**Crystals of space group P6/mmm: formation energy, volume per atom and density**

We calculated the formation energy, volume per atom and density of 15 crystals of space group P6/mmm with MACE-MPA-0 in MACE, and the table summarizes the results. Unlike the other columns, the mean atomic mass follows from the chemical formula and needs no calculation.

```
crystal   formation energy (eV/atom)  volume per atom (Å³)  density (g/cm³)  mean atomic mass (u)
LaIr3B2                        -0.65                  14.1           14.470                   123
GaIr3Ge2                       -0.20                  17.1           12.801                   132
MgGa6Ir6                       -0.27                  16.1           12.633                   123
GaRu3Ge2                       -0.07                  16.9            8.504                    86
HfBe2                          -0.18                  13.2            8.264                    66
CeYCo6B4                       -0.48                  10.9            7.918                    52
HfSi2                          -0.16                  16.9            7.702                    78
YZrCo6B4                       -0.51                  10.5            7.581                    48
YAl2Ru3                        -0.41                  16.8            7.341                    74
NbB2                           -0.74                   9.5            6.644                    38
NdMn6Si6                       -0.41                  13.6            6.056                    49
NbSi2                          -0.06                  14.9            5.544                    50
YSi2                           -0.54                  19.3            4.156                    48
AlB2                           -0.07                   8.4            3.204                    16
CaMg2                          -0.04                  29.2            1.683                    30
```

Crystals with a higher mean atomic mass mostly have a higher density as well, though this is a tendency and not a strict rule. NbSi2 and YZrCo6B4 go against this trend. NbSi2 has the higher mean atomic mass of the two (50 u against 48 u), yet its density (5.544 g/cm³) is lower than that of YZrCo6B4 (7.581 g/cm³). Even though its atoms are heavier, NbSi2 ends up less dense than YZrCo6B4. The reason is that each atom in NbSi2 takes up more room, 14.9 Å³ compared with 10.5 Å³. Averaged over the 3 crystals that contain iridium, the density is 13.301 g/cm³. For the remaining crystals the mean is 6.216 g/cm³.